# Crystals that contain oxygen: calculated static permittivity and formation energy

Calculated values of static permittivity and formation energy are reported here for 6 crystals that contain oxygen. They were obtained with VASP 6.6.1 at the PBEsol level.

```
crystal   structure  static relative permittivity  formation energy (eV/atom)
CsClO3       P2_1/m                             5                     -0.8649
ZnGeO3          R-3                            15                     -1.6801
AlHO2          Pnma                             9                     -2.4322
Y2GaInO6         R3                            16                     -2.6801
Y3AlO6           R3                            16                     -3.4531
ZrO2         rutile                            35                     -3.4938
```

Across the table, the formation energy is highest for CsClO3 (-0.8649 eV/atom) and lowest for ZrO2 (-3.4938 eV/atom). There is a general tendency for the formation energy to decrease as the static permittivity increases. A comparison of ZnGeO3 and AlHO2 runs against this tendency. ZnGeO3 has the higher static permittivity of the two (15 against 9), while its formation energy (-1.6801 eV/atom) is higher than that of AlHO2 (-2.4322 eV/atom).